Below are the calculated longitudinal speed of sound, maximum zone-centre phonon frequency without LO shift and Young's modulus of 12 crystals of four elements. All values come from MACE-MPA-0+D3(BJ) calculations in MACE 0.3.16.

| crystal | longitudinal speed of sound (km/s) | max. phonon at Γ, no LO shift (cm⁻¹) | Young's modulus (GPa) |
|---|---|---|---|
| Al2GaInO6 (P-3m1) | 7.7 | 725 | 238.6 |
| SrCaHf2O6 (P4/mmm) | 6.5 | 847 | 231.5 |
| Sr2HfSnO6 (P4/m) | 6.3 | 744 | 231.4 |
| ScHf2AlO7 (C2) | 6.1 | 802 | 186.1 |
| ScZn3InO6 (R3m) | 6.1 | 707 | 121.4 |
| Zn4SiGeO8 (I-4) | 6.0 | 856 | 104.4 |
| ZnAl4As4Se (R3m) | 5.7 | 364 | 89.8 |
| Al2GaB2As5 (Imm2) | 5.6 | 457 | 102.7 |
| BaLaGaO4 (I4mm) | 5.5 | 571 | 153.7 |
| MgZn3Cd2O6 (Cm) | 5.2 | 535 | 78.1 |
| Lu2GaBiO6 (P-6m2) | 5.0 | 719 | 126.0 |
| MgBeCd2Te4 (Cm) | 3.5 | 456 | 37.0 |

Crystals with a higher maximum zone-centre phonon frequency without LO shift mostly have a higher Young's modulus as well. Zn4SiGeO8 and Al2GaInO6 run against this tendency. The maximum zone-centre phonon frequency without LO shift is 856 cm⁻¹ for Zn4SiGeO8 and 725 cm⁻¹ for Al2GaInO6, but the Young's modulus of Zn4SiGeO8, 104.4 GPa, is lower than that of Al2GaInO6, 238.6 GPa.